The table lists the formation energy, c-axis Drude plasma energy and mean nearest-neighbour distance of 11 crystals that contain aluminium, calculated with PBEsol in the unnamed code.

```json
[
  {"crystal": "Al3Ag (P-3m1)", "formation energy (eV/atom)": -0.0190, "c-axis Drude plasma energy (eV)": 9.70, "mean nearest-neighbour distance (Å)": 2.820},
  {"crystal": "AlGaCo2 (P4/mmm)", "formation energy (eV/atom)": -0.4797, "c-axis Drude plasma energy (eV)": 3.67, "mean nearest-neighbour distance (Å)": 2.451},
  {"crystal": "TiNbAl2 (I-4m2)", "formation energy (eV/atom)": -0.3333, "c-axis Drude plasma energy (eV)": 4.47, "mean nearest-neighbour distance (Å)": 2.723},
  {"crystal": "TiTaAlRh (P4mm)", "formation energy (eV/atom)": -0.4516, "c-axis Drude plasma energy (eV)": 3.01, "mean nearest-neighbour distance (Å)": 2.721},
  {"crystal": "AlCu3 (I4/mmm)", "formation energy (eV/atom)": -0.2002, "c-axis Drude plasma energy (eV)": 8.02, "mean nearest-neighbour distance (Å)": 2.550},
  {"crystal": "Al3SbN2 (P3m1)", "formation energy (eV/atom)": -0.7784, "c-axis Drude plasma energy (eV)": 0.99, "mean nearest-neighbour distance (Å)": 2.038},
  {"crystal": "AlCu2Mo3 (P4/mmm)", "formation energy (eV/atom)": 0.1218, "c-axis Drude plasma energy (eV)": 2.71, "mean nearest-neighbour distance (Å)": 2.632},
  {"crystal": "NbAlRhW (P4mm)", "formation energy (eV/atom)": -0.2609, "c-axis Drude plasma energy (eV)": 3.05, "mean nearest-neighbour distance (Å)": 2.673},
  {"crystal": "Al3NiRh2 (P-3m1)", "formation energy (eV/atom)": -0.9021, "c-axis Drude plasma energy (eV)": 5.30, "mean nearest-neighbour distance (Å)": 2.527},
  {"crystal": "MgAlSi (P4/nmm)", "formation energy (eV/atom)": -0.0364, "c-axis Drude plasma energy (eV)": 5.21, "mean nearest-neighbour distance (Å)": 2.627},
  {"crystal": "AlCuRu2 (I-4m2)", "formation energy (eV/atom)": -0.0819, "c-axis Drude plasma energy (eV)": 3.90, "mean nearest-neighbour distance (Å)": 2.622}
]
```

Among these crystals, the c-axis Drude plasma energy is highest for Al3Ag (9.70 eV) and lowest for Al3SbN2 (0.99 eV). The mean nearest-neighbour distance does not follow the c-axis Drude plasma energy in any clear way for these crystals.